For 12 crystals of space group P-3m1, the density and volume per atom were calculated with PBE using VASP 6.6.1. The results are collected in the following table. The mean atomic mass is not a product of the calculations. It is fixed by the chemical formula. With PBE, the calculated volumes are usually somewhat larger than measured, and the densities therefore somewhat smaller.

| crystal | mean atomic mass (u) | density (g/cm³) | volume per atom (Å³) |
|---|---|---|---|
| RbW2 | 151.05 | 9.9 | 25.22 |
| SmNb | 121.63 | 7.9 | 25.63 |
| ZrPd2Se5 | 87.36 | 6.2 | 23.27 |
| Ge5SnSe6 | 79.64 | 5.6 | 23.55 |
| Ti3Sb2Se3 | 78.00 | 5.6 | 23.16 |
| Ag3S2 | 77.55 | 6.6 | 19.51 |
| BaSr2O2 | 68.91 | 4.5 | 25.18 |
| Sn2SeS3 | 68.76 | 5.1 | 22.47 |
| Ag2Cl3 | 64.42 | 4.4 | 24.39 |
| Ni2Cu3 | 61.60 | 8.9 | 11.50 |
| Ag2B3 | 49.63 | 7.0 | 11.85 |
| AlGa2N3 | 34.74 | 6.2 | 9.31 |

The largest volume per atom in the table belongs to SmNb, at 25.63 Å³. The smallest belongs to AlGa2N3, at 9.31 Å³. A higher mean atomic mass generally goes together with a larger volume per atom in this table. Comparing ZrPd2Se5 with BaSr2O2 gives a counterexample. The mean atomic mass is higher for ZrPd2Se5 (87.36 u against 68.91 u), while the volume per atom is smaller (23.27 Å³ against 25.18 Å³).